Computed values of mean nearest-neighbour distance and surface energy for films with (110) faces that contain oxygen

This table holds calculated mean nearest-neighbour distance and surface energy for 8 films with (110) faces that contain oxygen. I ran the calculations in MACE 0.3.16 at the MACE-MPA-0 level.

| crystal | crystal structure | film | mean nearest-neighbour distance (Å) | surface energy (J/m²) |
|---|---|---|---|---|
| LiGaO2(110) | P4/mmm | 4.2 Å | 1.983 | 0.243 |
| LiTiO2(110) | P4/mmm | 8.4 Å | 2.010 | 0.439 |
| ZrHfO4(110) | I4_1/a | 7.2 Å | 2.034 | 0.887 |
| LaTaN2O(110) | Fmmm | 5.6 Å | 2.048 | 0.972 |
| Lu2Si2O7(110) | C2/m | 15.9 Å | 1.739 | 1.047 |
| TiO2(110) | I4_1/amd | 9.3 Å | 1.885 | 1.101 |
| IrO2(110) | rutile | 6.3 Å | 1.976 | 1.242 |
| NbBO4(110) | I4_1/amd | 8.8 Å | 1.578 | 1.248 |

Of the crystals listed, LaTaN2O(110) has the largest mean nearest-neighbour distance (2.048 Å) and NbBO4(110) the smallest mean nearest-neighbour distance (1.578 Å). As a rule, the surface energy falls as the mean nearest-neighbour distance rises in this table, though not in every case. I note LaTaN2O(110) and LiGaO2(110) as one departure from the rule. The mean nearest-neighbour distance of LaTaN2O(110) (2.048 Å) is larger than that of LiGaO2(110) (1.983 Å), and still its surface energy, 0.972 J/m², is higher than 0.243 J/m².